## Films with (11-20) faces: electron affinity, ionisation energy and band gap

For 10 films with (11-20) faces we computed the electron affinity, ionisation energy and band gap with r2SCAN in GPAW 26.7.0, and the results are collected in the table.

```
crystal           crystal structure    film  electron affinity (eV)  ionisation energy (eV)  band gap (eV)
AlInAs2(11-20)                 P3m1   4.1 Å                   3.564                    5.75          2.186
AlGaBAs3(11-20)                P3m1   9.6 Å                   4.337                    5.23          0.888
HgPbS2(11-20)                   R3m   6.1 Å                   3.873                    5.54          1.666
Zn3Te2Se(11-20)                P3m1   8.5 Å                   3.379                    5.60          2.223
YTeCl(11-20)                 P6_3mc   8.5 Å                   3.409                    5.56          2.154
NaCNO(11-20)                    R3m   8.6 Å                   1.261                    6.38          5.117
Cd2SeS(11-20)                  P3m1   4.2 Å                   3.649                    6.27          2.623
InAs(11-20)                wurtzite  10.7 Å                   4.111                    5.25          1.137
AlGaInAs3(11-20)               P3m1   4.2 Å                   3.563                    5.62          2.060
Cd2PI(11-20)                   P3m1   4.3 Å                   3.284                    5.82          2.537
```

There is a tendency in the table: a higher ionisation energy mostly comes with a larger band gap. An example that breaks the trend is AlInAs2(11-20), which has a higher ionisation energy than Zn3Te2Se(11-20) (5.75 eV and 5.60 eV) but a band gap that is smaller (2.186 eV and 2.223 eV). The mean ionisation energy is 5.46 eV among the 4 crystals that contain arsenic and 5.86 eV among the rest. The ionisation energy spans the range from 5.23 eV for AlGaBAs3(11-20) to 6.38 eV for NaCNO(11-20).